The table below lists the maximum zone-centre phonon frequency without LO shift and density of states near the Fermi level of 14 crystals of two elements, all calculated with PBE+rVV10L in VASP.

```
crystal     structure  max. phonon at Γ, no LO shift (cm⁻¹)  DOS within 0.2 eV of the Fermi level (states/eV per atom)
LuB2           P6/mmm                                   681                                                      0.287
YB2            P6/mmm                                   609                                                      0.323
HfN         rock salt                                   495                                                      0.308
NbN         rock salt                                   391                                                      0.494
TiAl           P4/mmm                                   307                                                      0.913
Al2Pt    antifluorite                                   291                                                      0.396
InN         rock salt                                   265                                                      0.014
Mg2Sn    antifluorite                                   211                                                      0.103
GaNi        CsCl type                                   206                                                      0.443
AuPd3      Cu3Au type                                   202                                                      1.280
NiGe        CsCl type                                   143                                                      0.527
LaZn        CsCl type                                   118                                                      1.051
La3In      Cu3Au type                                   104                                                      1.429
LaHg        CsCl type                                    76                                                      1.416
```

As a rough rule in this table, the density of states near the Fermi level is lower for crystals whose maximum zone-centre phonon frequency without LO shift is higher, although not every pair follows it. The trend breaks for YB2 relative to InN, where a higher maximum zone-centre phonon frequency without LO shift (609 cm⁻¹ rather than 265 cm⁻¹) comes with a density of states near the Fermi level that is higher, namely 0.323 states/eV per atom rather than 0.014 states/eV per atom.

The density of states near the Fermi level spans from 0.014 states/eV per atom for InN up to 1.429 states/eV per atom for La3In. Despite a very similar maximum zone-centre phonon frequency without LO shift, 206 cm⁻¹ and 202 cm⁻¹, the density of states near the Fermi level of GaNi (0.443 states/eV per atom) is clearly different from that of AuPd3 (1.280 states/eV per atom).